Computed degree of spin polarisation near the Fermi level and Fermi velocity for crystals of space group P4/mmm

Below are 7 crystals of space group P4/mmm. For each one the table gives the degree of spin polarisation near the Fermi level and Fermi velocity, as calculated with PBEsol in GPAW.

| crystal | degree of spin polarisation (%) | mean Fermi velocity (×10⁵ m/s) |
|---|---|---|
| MnCdTe2 | 18.1 | 6.06 |
| Sc2CoPb | 1.1 | 4.26 |
| Co2Ag | 81.0 | 2.30 |
| MgCrO2 | 54.4 | 2.78 |
| Nb2CrFe | 14.9 | 2.82 |
| MnGa2Ru | 37.5 | 3.78 |
| Co2NiCu | 74.8 | 2.49 |

On the whole, Fermi velocity and degree of spin polarisation near the Fermi level pull in opposite directions here: where the Fermi velocity is higher, the degree of spin polarisation near the Fermi level is usually lower. Exceptions exist. Take MnCdTe2: its Fermi velocity, 6.06 ×10⁵ m/s, is higher than that of Sc2CoPb, 4.26 ×10⁵ m/s. Yet its degree of spin polarisation near the Fermi level, 18.1 %, is higher than that of Sc2CoPb, 1.1 %.